# Crystals of space group P-6m2 and their calculated density and mean nearest-neighbour distance

For 8 crystals of space group P-6m2, the table reports density and mean nearest-neighbour distance as obtained from calculations with r2SCAN. These calculations were carried out in VASP. Mean atomic masses are fixed by the composition. They do not depend on the calculations.

| crystal | density (g/cm³) | mean nearest-neighbour distance (Å) | mean atomic mass (u) |
|---|---|---|---|
| LiCo6P4 | 6.698 | 2.23 | 44 |
| BaLiAs | 4.430 | 2.91 | 73 |
| RuMo2N3 | 9.141 | 2.13 | 56 |
| V4AsC2Cl | 5.809 | 2.18 | 42 |
| Co4WMo | 12.198 | 2.43 | 86 |
| InCu3AgBi | 9.512 | 2.61 | 104 |
| WMo3N4 | 10.778 | 2.16 | 66 |
| AlTl3 | 9.717 | 3.18 | 160 |

Where the mean nearest-neighbour distance is larger, the mean atomic mass is usually higher as well. A counterexample is found in LiCo6P4 and WMo3N4. With 2.23 Å against 2.16 Å, LiCo6P4 has the larger mean nearest-neighbour distance. With 44 u against 66 u, its mean atomic mass is still lower than that of WMo3N4.